**Outward shift of the neighbours, defect formation energy, maximum shift of a host atom and gap between filled and empty levels of selenium vacancies**

Below are the outward shift of the neighbours, defect formation energy, maximum shift of a host atom and gap between filled and empty levels of 8 selenium vacancies, all computed with PBEsol using VASP.

| crystal | crystal structure | defect | mean outward shift of neighbours (Å) | defect formation energy (eV) | max. shift of a host atom (Å) | gap between filled and empty levels (eV) |
|---|---|---|---|---|---|---|
| Te5Se7 | P1 | Se vacancy (site 5 of 7), cell of 35 atoms | -0.192 | 0.969 | 0.4 | 0.000 |
| Ge2Sb2Se5 | – | Se vacancy (next to 3 Ge and 3 Sb), sheet, cell of 35 atoms | -0.078 | 2.041 | 0.4 | 0.000 |
| CdPbSeS | R3m | Se vacancy, cell of 27 atoms | -0.081 | 2.038 | 0.3 | 0.392 |
| BiSb3Se6 | – | Se vacancy (site 4 of 6), sheet, cell of 19 atoms | -0.131 | 1.858 | 0.3 | 0.000 |
| LiSbSe2 | R-3m | Se vacancy, cell of 27 atoms | -0.019 | 1.778 | 0.2 | 0.668 |
| Pt2SnSe3S3 | – | Se vacancy (site 3 of 3), sheet, cell of 26 atoms | 0.051 | 1.977 | 0.2 | 0.404 |
| Pb4TeSe3 | R-3m | Se vacancy (site 2 of 2), cell of 31 atoms | -0.064 | 2.261 | 0.1 | 0.000 |
| Sb4Te3Se2S | – | Se vacancy (3-fold site), sheet, cell of 19 atoms | -0.034 | 1.387 | 0.1 | 0.145 |

Outward shift of the neighbours and gap between filled and empty levels mostly rise together: a larger outward shift of the neighbours usually means a larger gap between filled and empty levels. One exception is the Se vacancy in Pb4TeSe3 compared with the Se vacancy in CdPbSeS: a larger outward shift of the neighbours (-0.064 Å against -0.081 Å), but a smaller gap between filled and empty levels (0.000 eV against 0.392 eV).

The largest outward shift of the neighbours belongs to the Se vacancy in Pt2SnSe3S3 at 0.051 Å, the smallest outward shift of the neighbours to the Se vacancy in Te5Se7 at -0.192 Å. Of the crystals, 3 contain sulfur. Their mean outward shift of the neighbours is -0.021 Å, against -0.097 Å for the others. The energies given are for neutral defects whose atoms are exchanged with the pure elements.